**Density and volume per atom of crystals of four elements**

UPET was used with PET-MAD-S 1.6 for all entries. The table holds density and volume per atom. It covers 20 crystals of four elements.

```
crystal       structure  density (g/cm³)  volume per atom (Å³)
RbNaLi2O2        Pmn2_1              2.7                15.554
AlInSbP            P3m1              4.5                27.196
GaIn3Sb3N          Pmm2              6.0                27.545
Pd3PtSi2Ge2          Pm              9.5                15.565
In2Ag2Se3S           C2              5.5                26.800
AlIn2SbAs2         Imm2              5.1                28.622
ScAl3Ga2N6           Cm              4.3                11.357
FeNiP2Br2            Pm              5.4                17.260
TiAlPdAs         Pmn2_1              6.3                17.015
ZnCdSn3Se5           Cm              6.1                25.461
K2GeSnBr6            Pm              3.5                35.495
Na4Au2SbAs         Amm2              5.8                24.299
Mg2ZnSeS2            Cm              3.1                22.697
V3Au2TeS6         P-62m              6.8                17.517
La3Ag2Au2Sn4       Imm2              9.0                25.182
Rb4PdPtC4         P-3m1              4.4                25.940
NbGaPb2O6        P4/mmm              8.9                12.624
AlGa3In2P6         P3m1              4.1                22.069
Sr2ZrAs4C          C2/m              5.5                21.728
Sc4GaInN6          Cmmm              5.5                11.274
```

There is no clear trend between the density and the volume per atom. High and low values are mixed. The density follows from two numbers. One is the mean atomic mass, in u. The other is the volume per atom, in Å³. Their ratio, times 1.6605, is the density in g/cm³. Among these crystals, Pd3PtSi2Ge2 has the highest density. RbNaLi2O2 has the lowest one.